Mean nearest-neighbour distance, formation energy and band gap for a set of crystals that contain aluminium

Calculations with r2SCAN in VASP gave the mean nearest-neighbour distance, formation energy and band gap of 12 crystals that contain aluminium, which are collected in this table. The mean atomic mass was obtained from the formula of each crystal, not from the calculations.

```
crystal,structure,mean nearest-neighbour distance (Å),formation energy (eV/atom),band gap (eV),mean atomic mass (u)
Al3BP4,Cc,2.1743,-0.518,1.4,27.0
AlNi,P2_13,2.3890,-0.657,0.0,42.8
Al3GaIn2N6,P31m,1.9362,-0.916,2.0,38.7
AlGaAg2O4,P-6m2,1.9949,-1.833,1.4,47.1
Al3Ir5,Cmmm,2.5932,-0.659,0.0,130.3
Al10WMo,P321,2.7325,-0.230,0.0,45.8
Al5GaAs2P4,Cm,2.3820,-0.662,1.9,39.9
TiAl8CoNi4,P2/m,2.4338,-0.558,0.0,39.8
TaAlPb2O6,Fm-3m,2.1048,-2.472,3.2,71.8
Al2Au,antifluorite,2.6002,-0.493,0.0,83.6
Al6Ni3PtRu2,Cm,2.5117,-0.801,0.0,61.3
AlGa2As2N,Pm,2.1629,-0.398,0.0,55.0
```

No crystal in the table had a mean nearest-neighbour distance above that of Al10WMo, which was 2.7325 Å, or below that of Al3GaIn2N6, which was 1.9362 Å. Crystals with a larger band gap mostly had a smaller mean nearest-neighbour distance. One counterexample was Al5GaAs2P4, whose band gap of 1.9 eV was larger than that of AlGa2As2N, at 0.0 eV. Its mean nearest-neighbour distance, 2.3820 Å, was nevertheless larger than the 2.1629 Å found for AlGa2As2N.